The table lists the calculated mean nearest-neighbour distance, surface energy, work function and density of states near the Fermi level of 8 films that contain niobium, obtained at the PBEsol level with Quantum ESPRESSO 7.5.

| crystal | crystal structure | film | mean nearest-neighbour distance (Å) | surface energy (J/m²) | work function (eV) | DOS within 0.2 eV of the Fermi level (states/eV per atom) |
|---|---|---|---|---|---|---|
| NbRuO4(100) | Cmmm | 9.7 Å | 1.94 | 1.2 | 4.77 | 0.806 |
| NbSb2(010) | C2/m | 7.2 Å | 2.78 | 1.4 | 4.47 | 0.626 |
| TiNbN2(11-20) | P-6m2 | 5.8 Å | 2.03 | 2.9 | 4.02 | 0.642 |
| TaNbN2(11-20) | P-6m2 | 7.4 Å | 2.09 | 2.9 | 4.11 | 0.476 |
| ZrNbCN(11-20) | P3m1 | 4.7 Å | 2.06 | 3.2 | 3.64 | 0.744 |
| Nb2C(10-10) | CdI2 type | 10.8 Å | 2.14 | 3.3 | 3.34 | 0.688 |
| TaNbC(11-20) | P3m1 | 4.7 Å | 2.09 | 3.5 | 3.58 | 0.805 |
| TiNbC2(11-20) | R-3m | 6.2 Å | 2.07 | 3.7 | 3.98 | 0.556 |

Among these crystals, TiNbC2(11-20) had the highest surface energy, at 3.7 J/m², and NbRuO4(100) the lowest, at 1.2 J/m². Broadly, the crystals with the larger work functions were those with the lower surface energies. Not every pair followed this tendency. TiNbC2(11-20) had the larger work function (3.98 eV against 3.34 eV for Nb2C(10-10)), yet its surface energy was higher: 3.7 J/m² against 3.3 J/m². The mean surface energy was 3.4 J/m² for the 4 crystals that contain carbon and 2.1 J/m² for the remainder.